### Results for crystals that contain selenium: band gaps

For 8 crystals that contain selenium, we calculated the band gaps with PBE0, using VASP. The results are collected in the table below. We used structures that had previously been relaxed with PBE+D3(BJ). The mean atomic mass listed alongside is simply derived from each formula.

```
crystal	structure	mean atomic mass (u)	band gap (eV)
Hf3Se5S	P3m1	106.93	1.63
ZrSnSe4	P3m1	87.64	1.70
MoSeS	R3m	68.99	1.85
InSe	P6_3/mmc	96.90	1.78
Ga3InTeSe3	P3m1	86.06	1.80
Hf2Se3S	P3m1	104.33	1.64
WMoSe2S2	Pm	83.64	1.98
W2Se3S	P-6m2	106.11	1.69
```

Crystals with a higher mean atomic mass tend to have a smaller band gap, though not necessarily without exceptions. One exception is given by InSe and ZrSnSe4: the mean atomic mass is higher for InSe (96.90 u) than for ZrSnSe4 (87.64 u), while the band gap is larger for InSe (1.78 eV) than for ZrSnSe4 (1.70 eV). The band gap is largest for WMoSe2S2 (1.98 eV) and smallest for Hf3Se5S (1.63 eV).